**Crystals that contain tantalum, with calculated mean nearest-neighbour distance and shear modulus**

The mean nearest-neighbour distance and shear modulus listed here for 10 crystals that contain tantalum are calculated values. We obtained them with SevenNet-0 in SevenNet.

```
crystal,structure,mean nearest-neighbour distance (Å),shear modulus (GPa)
ScTaO4,Cmmm,2.01,81
Ta2VCo6Ni3,R3m,2.47,58
KLi4TaO5,P-1,2.02,40
TaNb3S8,P2/m,2.40,23
ScTaO4,P2_1/c,1.97,68
Ta3NbO8,P2/m,2.02,69
TaRuO4,Pmmm,2.00,63
TaNb3N4,Imm2,2.18,94
TaVBi2O8,P2/c,1.90,32
Hf2Ta3CrSb2,Pm,2.72,48
```

In this table the mean nearest-neighbour distance and the shear modulus show no clear relation. The mean nearest-neighbour distance is almost the same for ScTaO4 (Cmmm) (2.01 Å) and KLi4TaO5 (2.02 Å), yet the shear modulus differs clearly, 81 GPa against 40 GPa. The mean nearest-neighbour distance ranges from 1.90 Å for TaVBi2O8 to 2.72 Å for Hf2Ta3CrSb2.